Calculated elastic constant C12 and minimum optical phonon frequency for crystals that contain zirconium

The table lists the elastic constant C12 and minimum optical phonon frequency of 15 crystals that contain zirconium, calculated with PET-OMat-S in UPET.

```
crystal             C12 (GPa)  min. optical phonon at Γ (cm⁻¹)
BaZrGa2O6 (P4/mmm)     139.02                             -284
ZrGeN2 (P4/mmm)        115.78                             -177
ScZrIr4 (F-43m)        172.43                              -62
CsZrCl3 (P6_3/mmc)       9.61                              -33
Zr2NiPd (P4/mmm)       133.00                               38
ZrHfAlFe (F-43m)       121.49                               73
SrZrNi10 (P6/mmm)      107.98                               82
ZrSi6C7 (I-4m2)         28.16                               83
Zr4TiN5 (R-3m)         142.12                              102
Zr2CuAgSi4 (P-4m2)     114.80                              104
ZrHfN2 (R3m)           129.13                              110
NaZrS2 (R3m)            37.19                              124
ZrTiNbN3 (I4mm)        222.19                              132
ZrTiVN3 (P3m1)         137.55                              140
ZrVN2 (P4/mmm)         202.02                              144
```

The largest and smallest values of elastic constant C12 are found for ZrTiNbN3 (222.19 GPa) and CsZrCl3 (9.61 GPa) respectively. In this set, the elastic constant C12 does not follow the minimum optical phonon frequency in any clear way. The table reports imaginary phonon frequencies as negative values. A structure with one or more of these is not stable in this form.